Data on refractive index at 589 nm and heat capacity at 300 K for crystals that contain oxygen

The table lists refractive index at 589 nm and heat capacity at 300 K for 6 crystals that contain oxygen, calculated with PBEsol in VASP.

```
crystal                    refractive index at 589 nm  isobaric heat capacity at 300 K (J/(K·mol of atoms))
CdO (rock salt)                                  2.70                                                  22.9
Ba2SnO4 (I4/mmm)                                 2.22                                                  21.7
BaSnO3 (cubic perovskite)                        2.27                                                  21.3
ZnO (zinc blende)                                2.09                                                  20.1
RuO2 (rutile)                                    0.69                                                  18.4
BeO (P4_2/mnm)                                   1.75                                                  13.1
```

The table shows a tendency for the refractive index at 589 nm to be higher in crystals whose heat capacity at 300 K is higher. An exception is Ba2SnO4: its heat capacity at 300 K is higher than that of BaSnO3 (21.7 J/(K·mol of atoms) against 21.3 J/(K·mol of atoms)), but its refractive index at 589 nm is lower (2.22 against 2.27). The highest heat capacity at 300 K in the table belongs to CdO (22.9 J/(K·mol of atoms)), the lowest heat capacity at 300 K to BeO (13.1 J/(K·mol of atoms)).